Table of longitudinal speed of sound and Young's modulus for crystals of space group Amm2

The following longitudinal speed of sound and Young's modulus of 20 crystals of space group Amm2 come from calculations I ran in UPET 0.3.1 with PET-OMat-S.

\begin{tabular}{lrr}
\hline
crystal & longitudinal speed of sound (km/s) & Young's modulus (GPa) \\
\hline
InAgSe2 & 3.23 & 31.08 \\
Cd4TeSeS2 & 3.54 & 39.04 \\
GaCuAg5Sn & 3.20 & 39.83 \\
GaInCd4Ag2Se8 & 3.49 & 41.65 \\
Cd3CoSe4 & 3.59 & 46.63 \\
ZnCdCu4Ge2Se8 & 4.08 & 64.10 \\
Th3Co3SnPb2 & 3.64 & 109.88 \\
Cu5RhMo2 & 4.93 & 122.20 \\
Si7Sn & 6.97 & 123.49 \\
Si5Ge3 & 6.51 & 130.97 \\
Mn3Ni3Ge2 & 4.51 & 148.84 \\
ZrTiVSi3 & 6.70 & 169.84 \\
Ni3Pd2RuSi3 & 5.88 & 190.33 \\
ZrTi9Ge6 & 6.16 & 192.64 \\
Fe6CoPt & 5.22 & 198.27 \\
ZrHfTiAlN & 5.81 & 211.58 \\
Ti3Co2PtSi2Ge & 6.03 & 212.53 \\
AlB3P4 & 9.43 & 215.05 \\
FeCoNi6B4 & 6.86 & 262.25 \\
B4PN3 & 13.15 & 526.39 \\
\hline
\end{tabular}

Where the Young's modulus is higher, the longitudinal speed of sound tends to be higher too. The tendency does not hold for ZrHfTiAlN and Si7Sn. Although ZrHfTiAlN has the higher Young's modulus, 211.58 GPa compared with 123.49 GPa, its longitudinal speed of sound of 5.81 km/s is lower than the 6.97 km/s of Si7Sn.

B4PN3 has the highest Young's modulus in the table, at 526.39 GPa, and InAgSe2 the lowest, at 31.08 GPa. Among the 3 entries that contain boron, the Young's modulus averages 334.56 GPa. The remaining crystals average 121.94 GPa.